Table of density and band gap for crystals that contain sulfur

For 9 crystals that contain sulfur, the density and band gap were calculated with PBE+D3 in CP2K 2026.2 and are given in the table. Unlike the other columns, the mean atomic mass is not calculated but taken from the formula.

```
crystal     structure  mean atomic mass (u)  density (g/cm³)  band gap (eV)
CuAgAs2S2      Pmn2_1                 64.23            5.027           0.00
AgGaS2           Ama2                 60.43            4.627           0.00
Mg3ZnSe2S2     P4/mmm                 45.04            3.931           0.00
AlGaIn2S6       P-6m2                 51.87            4.068           0.17
LiGaSeS          P2/m                 46.92            4.380           0.80
AgGaS2          I-42d                 60.43            4.679           0.99
SO3              R-3c                 20.01            4.146           1.56
NaLi2AgS2       P-4m2                 34.81            3.202           1.66
CuCSN             R3m                 30.41            2.975           2.11
```

In general, the band gap is smaller where the mean atomic mass is higher. Compared with Mg3ZnSe2S2, AgGaS2 (I-42d) goes against the tendency. Its mean atomic mass is higher (60.43 u against 45.04 u), but its band gap is larger (0.99 eV against 0.00 eV).